## Calculated minimum direct gaps of crystals that contain indium

For this report, the minimum direct gaps of 10 crystals that contain indium were calculated with HSE06 using VASP, and the results are collected in the following table. All calculations were done on structures that had previously been relaxed with PBE+D3(BJ). While the other values come from the calculations, the mean atomic mass is fixed by the formula of each crystal.

```
crystal	structure	minimum direct gap (eV)	mean atomic mass (u)
In2TeSe	R3m	0.7	109.1
GaInTe2	Pm	0.8	109.9
In4Te2SeS	Cm	0.8	103.2
InSbTeSe2	R3m	1.2	104.4
GaIn3Se2S2	P3m1	1.3	79.5
InSe	C2/m	1.7	96.9
GaInS2	R3m	1.8	62.2
GaInS2	P-3m1	1.9	62.2
GaInS2	P-6m2	1.9	62.2
InAgCl4	C2/m	3.3	60.7
```

There is a tendency in the table for a larger minimum direct gap to go together with a lower mean atomic mass, even if not every crystal fits it. An example that breaks the trend is GaInTe2, whose minimum direct gap of 0.8 eV is larger than the 0.7 eV of In2TeSe, but whose mean atomic mass of 109.9 u is higher than the 109.1 u of In2TeSe.

Of all the crystals in the table, InAgCl4 has the largest minimum direct gap at 3.3 eV, while In2TeSe has the smallest minimum direct gap at 0.7 eV. If the table is split into the 4 crystals that contain tellurium and the others, the mean minimum direct gap is 0.9 eV for the first group and 2.0 eV for the second.